## Computed elastic constant C12, Young's modulus and Debye temperature in crystals that contain cobalt

Shown below are 10 crystals that contain cobalt with their elastic constant C12, Young's modulus and Debye temperature. All values were calculated with SevenNet-0 using SevenNet 0.13.0.

| crystal | structure | C12 (GPa) | Young's modulus (GPa) | elastic Debye temperature (K) |
|---|---|---|---|---|
| In2Co | I4/mcm | 52.31 | 51 | 187.8 |
| Ta2Co | I4/mcm | 214.89 | 110 | 217.3 |
| BaCo2AsP | I4mm | 50.58 | 74 | 262.1 |
| Co2Au | I4/mmm | 75.59 | 121 | 263.5 |
| Co2NiPt | I4/mmm | 186.92 | 146 | 299.1 |
| MnCo9PdPt | P3m1 | 139.67 | 137 | 322.9 |
| Al4Co | R-3m | 112.25 | 62 | 334.4 |
| AlCoNi | half-Heusler | 125.24 | 94 | 338.0 |
| AlGaCoRu | P4mm | 165.69 | 161 | 382.5 |
| Co6PdPtSi8 | R3 | 157.35 | 167 | 415.3 |

As a rule, the crystals with the higher Young's modulus are also those whose elastic constant C12 is higher. The trend does not hold everywhere. Compared with Ta2Co, Co6PdPtSi8 has a higher Young's modulus (167 GPa against 110 GPa), but its elastic constant C12 is lower (157.35 GPa against 214.89 GPa). Co2Au is another exception: it has the higher Young's modulus (121 GPa against 94 GPa for AlCoNi), yet its elastic constant C12 is lower, at 75.59 GPa compared with 125.24 GPa. The elastic constant C12 ranges from 50.58 GPa for BaCo2AsP to 214.89 GPa for Ta2Co.